## Electron affinity, surface energy and minimum direct gap of films that contain strontium

For 11 films that contain strontium, the electron affinity, surface energy and minimum direct gap were computed at the r2SCAN level with the unnamed code. The results are collected in the table.

| crystal | crystal structure | film | electron affinity (eV) | surface energy (J/m²) | minimum direct gap (eV) |
|---|---|---|---|---|---|
| SrN6(010) | Fddd | 8.6 Å | 1.82 | 0.4 | 4.06 |
| SrF2(110) | fluorite | 6.1 Å | 0.55 | 0.7 | 6.06 |
| SrSnS2(010) | P2_1/c | 11.7 Å | 2.05 | 0.3 | 2.08 |
| SrCl2(110) | fluorite | 7.3 Å | 1.16 | 0.4 | 5.10 |
| Sr2ZrSnO6(100) | P4/mbm | 11.6 Å | 3.28 | 1.3 | 2.98 |
| Sr2HfSiO6(110) | Fm-3m | 8.2 Å | 3.70 | 2.6 | 1.62 |
| SrHfO3(100) | Pnma | 5.8 Å | 1.44 | 1.3 | 3.75 |
| Ba2SrS3(001) | Immm | 13.2 Å | 1.43 | 0.7 | 2.47 |
| SrMg2As2(11-20) | P-3m1 | 8.8 Å | 2.72 | 0.9 | 1.70 |
| SrZnO2(010) | Pnma | 6.6 Å | 2.93 | 1.1 | 2.10 |
| Sr2MgSb2(100) | Cmc2_1 | 7.1 Å | 3.25 | 0.8 | 0.57 |

Crystals with a larger electron affinity tend to have a smaller minimum direct gap. This tendency is not followed by Sr2ZrSnO6(100) and SrSnS2(010). Although Sr2ZrSnO6(100) has the larger electron affinity (3.28 eV against 2.05 eV), its minimum direct gap is larger (2.98 eV against 2.08 eV). The tendency is likewise not followed by SrN6(010) and Ba2SrS3(001). The larger electron affinity is found for SrN6(010) (1.82 eV, compared with 1.43 eV for Ba2SrS3(001)), while the minimum direct gap of SrN6(010), 4.06 eV, is larger than that of Ba2SrS3(001), 2.47 eV. Although Sr2ZrSnO6(100) and Sr2MgSb2(100) have almost equal electron affinities, 3.28 eV and 3.25 eV, their minimum direct gaps are clearly different, at 2.98 eV and 0.57 eV. The 4 crystals that contain oxygen have a mean electron affinity of 2.84 eV, the others one of 1.85 eV.